Films that contain oxygen, mean nearest-neighbour distance and surface energy from calculation

The table lists the calculated mean nearest-neighbour distance and surface energy of 11 films that contain oxygen, obtained with rigid-ion Morse in LAMMPS.

\begin{tabular}{lrrrr}
\hline
crystal & crystal structure & film & mean nearest-neighbour distance (Å) & surface energy (J/m²) \\
\hline
Ca3MnO4(010) & C2/m & 5.0 Å & 2.271 & 1.5 \\
Mg4ZnO5(001) & Immm & 7.5 Å & 2.061 & 2.0 \\
MgZnO2(11-20) & R-3m & 4.5 Å & 2.046 & 2.0 \\
ZnSnO3(0001) & R-3 & 14.3 Å & 1.997 & 0.9 \\
SnO2(100) & Pbcn & 7.1 Å & 1.974 & 2.6 \\
MgZn3O4(010) & Cm & 6.6 Å & 1.929 & 1.3 \\
MgO(110) & zinc blende & 4.9 Å & 1.928 & 1.3 \\
TiO2(001) & I4\_1/amd & 12.1 Å & 1.920 & 1.3 \\
Cu2O(111) & Pn-3m & 4.9 Å & 1.848 & 0.7 \\
ScAlO3(001) & C2/m & 17.3 Å & 1.792 & 2.3 \\
SiGeO4(010) & Cmmm & 12.4 Å & 1.778 & 1.9 \\
\hline
\end{tabular}

The highest surface energy, 2.6 J/m², belongs to SnO2(100), the lowest, 0.7 J/m², to Cu2O(111). No consistent connection between mean nearest-neighbour distance and surface energy appears in the table.